# Surface energy, ionisation energy, electron affinity and mean nearest-neighbour distance of films with (110) faces that contain germanium

I ran PBEsol calculations in the unnamed code for 6 films with (110) faces that contain germanium, and the table gives the resulting surface energy, ionisation energy, electron affinity and mean nearest-neighbour distance.

<table>
<tr><th>crystal</th><th>crystal structure</th><th>film</th><th>surface energy (J/m²)</th><th>ionisation energy (eV)</th><th>electron affinity (eV)</th><th>mean nearest-neighbour distance (Å)</th></tr>
<tr><td>Mg2Ge(110)</td><td>antifluorite</td><td>11.2 Å</td><td>0.865</td><td>3.948</td><td>3.84</td><td>2.723</td></tr>
<tr><td>Ga2GeTe(110)</td><td>I-42d</td><td>8.4 Å</td><td>0.577</td><td>4.621</td><td>4.06</td><td>2.503</td></tr>
<tr><td>TiPtGe(110)</td><td>half-Heusler</td><td>4.2 Å</td><td>1.992</td><td>4.307</td><td>4.25</td><td>2.452</td></tr>
<tr><td>Si4GeC(110)</td><td>P-1</td><td>13.8 Å</td><td>1.937</td><td>4.854</td><td>4.79</td><td>2.005</td></tr>
<tr><td>In2Ge2O7(110)</td><td>C2/m</td><td>15.7 Å</td><td>0.938</td><td>7.408</td><td>5.75</td><td>1.827</td></tr>
<tr><td>SiGeO4(110)</td><td>C222_1</td><td>15.0 Å</td><td>0.950</td><td>8.290</td><td>4.10</td><td>1.645</td></tr>
</table>

The mean nearest-neighbour distance and the electron affinity tended to move in opposite directions: where the mean nearest-neighbour distance was larger, the electron affinity was mostly smaller. One exception was Si4GeC(110): its mean nearest-neighbour distance was larger than that of SiGeO4(110) (2.005 Å against 1.645 Å), yet its electron affinity was larger (4.79 eV against 4.10 eV). In terms of electron affinity, In2Ge2O7(110) was at the top with 5.75 eV and Mg2Ge(110) at the bottom with 3.84 eV.